Each of the 9 crystals of space group Cmmm that contain tungsten below is given with its density, mean nearest-neighbour distance and product of resistivity and mean free path. These were calculated with r2SCAN in the unnamed plane-wave code.

```
crystal    density (g/cm³)  mean nearest-neighbour distance (Å)  resistivity × mean free path (×10⁻¹⁶ Ω m²)
Ta5W                  17.1                                 2.81                                        5.87
WMo                   14.7                                 2.73                                        7.45
TaWMo4                12.9                                 2.72                                        9.14
NbWSi2Ge2              8.9                                 2.67                                       18.23
NbWSi4                 7.7                                 2.65                                       17.63
TaWSi4                 9.5                                 2.65                                       17.91
RuW                   16.0                                 2.62                                       12.72
Co2WMo                12.9                                 2.62                                        7.58
VWSi4                  7.4                                 2.57                                       16.98
```

In general, the larger the product of resistivity and mean free path, the lower the density. An exception is NbWSi2Ge2. It has a larger product of resistivity and mean free path than VWSi4 (18.23 ×10⁻¹⁶ Ω m² and 16.98 ×10⁻¹⁶ Ω m²), yet a higher density (8.9 g/cm³ and 7.4 g/cm³). Of these crystals, 4 contain silicon. Their mean product of resistivity and mean free path is 17.69 ×10⁻¹⁶ Ω m², against 8.55 ×10⁻¹⁶ Ω m² for the others.